Mean nearest-neighbour distance and density for a set of crystals that contain silicon

Calculations with PBEsol in SIESTA were carried out for 12 crystals that contain silicon. The table gives the resulting mean nearest-neighbour distance and density. The mean atomic mass is derived from the formula alone and does not come from the calculations.

| crystal | structure | mean nearest-neighbour distance (Å) | density (g/cm³) | mean atomic mass (u) |
|---|---|---|---|---|
| Si4Ge4SnC | R3m | 2.33 | 4.3 | 53 |
| TaNi2PtSi4 | Pm | 2.33 | 9.0 | 76 |
| Pt2WSi3 | Pmc2_1 | 2.45 | 12.4 | 110 |
| Ti3Mo3Si2C4 | P3m1 | 2.19 | 6.3 | 45 |
| Si3GeC2 | Imm2 | 1.99 | 3.8 | 30 |
| Co3PtRuSi10 | Imm2 | 2.32 | 6.1 | 50 |
| TiCo2NiSi2 | Pmn2_1 | 2.32 | 6.6 | 47 |
| Ni2PtRuSi2Ge2 | P1 | 2.36 | 9.3 | 77 |
| HfMoSi | P-62m | 2.61 | 10.3 | 101 |
| CoNi4Si10 | I4/m | 2.31 | 4.9 | 38 |
| HfTiSi2 | Pmn2_1 | 2.52 | 7.5 | 71 |
| InSi | wurtzite | 2.57 | 4.5 | 71 |

The mean nearest-neighbour distance ranges from 1.99 Å for Si3GeC2 to 2.61 Å for HfMoSi. In most cases, a crystal with a higher mean atomic mass also has a larger mean nearest-neighbour distance. Comparing Ni2PtRuSi2Ge2 with InSi gives a counterexample. The mean atomic mass is higher for Ni2PtRuSi2Ge2 (77 u against 71 u), while the mean nearest-neighbour distance is smaller (2.36 Å against 2.57 Å).